Below are the effective electron mass, band gap and formation energy for 6 crystals of four elements. All values are my own calculations, done with PBEsol in the unnamed plane-wave code.

| crystal | structure | electron mass (mₑ) | band gap (eV) | formation energy (eV/atom) |
|---|---|---|---|---|
| Mg2GeSnAs4 | I-4 | 0.06 | 0.594 | -0.2484 |
| Ba2CaSn3O9 | P-3m1 | 0.18 | 1.119 | -2.2517 |
| AlGa2In2P5 | Cm | 0.11 | 1.333 | -0.3479 |
| MgCdH3F | Amm2 | 0.39 | 1.614 | -0.7120 |
| Ba2MgTeO6 | Fm-3m | 0.34 | 2.136 | -2.3782 |
| Mg2Zn3SeS4 | I-4m2 | 0.19 | 2.297 | -1.0059 |

I get the largest band gap for Mg2Zn3SeS4, at 2.297 eV, and the smallest band gap for Mg2GeSnAs4, at 0.594 eV. Sorting by effective electron mass roughly sorts by band gap too, since larger effective electron masses tend to come with larger band gaps. An exception is MgCdH3F: its effective electron mass is larger than that of Mg2Zn3SeS4 (0.39 mₑ against 0.19 mₑ), yet its band gap is smaller (1.614 eV against 2.297 eV).